## Comparing films with (100) faces that contain oxygen by surface energy, electron affinity and band gap

This page gives calculated surface energy, electron affinity and band gap for 8 films with (100) faces that contain oxygen. The calculations were done in VASP 6.6.1 at the r2SCAN level.

| crystal | crystal structure | film | surface energy (J/m²) | electron affinity (eV) | band gap (eV) |
|---|---|---|---|---|---|
| K2HBrO(100) | P2_1/m | 12.6 Å | 0.221 | 0.674 | 4.01 |
| Mg2Ge3O8(100) | C2/m | 9.7 Å | 0.946 | 1.682 | 3.96 |
| ZrO2(100) | P4_2/nmc | 10.8 Å | 1.259 | 2.084 | 4.01 |
| BaZrO3(100) | I4/mcm | 11.9 Å | 1.322 | 2.133 | 4.03 |
| ZrTiO4(100) | Pmma | 5.8 Å | 0.936 | 4.049 | 2.65 |
| Sr2GaSbO6(100) | I4/m | 8.3 Å | 1.403 | 4.550 | 1.65 |
| SiGeO4(100) | Cmmm | 15.2 Å | 1.408 | 4.791 | 3.56 |
| PbO2(100) | rutile | 5.0 Å | 0.957 | 6.924 | 1.13 |

On the whole, the electron affinity and the band gap move in opposite directions: a larger electron affinity tends to come with a smaller band gap. BaZrO3(100) and Mg2Ge3O8(100) do not follow this. The electron affinity of BaZrO3(100) is larger (2.133 eV versus 1.682 eV), but its band gap of 4.03 eV is larger than the 3.96 eV of Mg2Ge3O8(100). The largest band gap in the table belongs to BaZrO3(100) (4.03 eV), the smallest band gap to PbO2(100) (1.13 eV).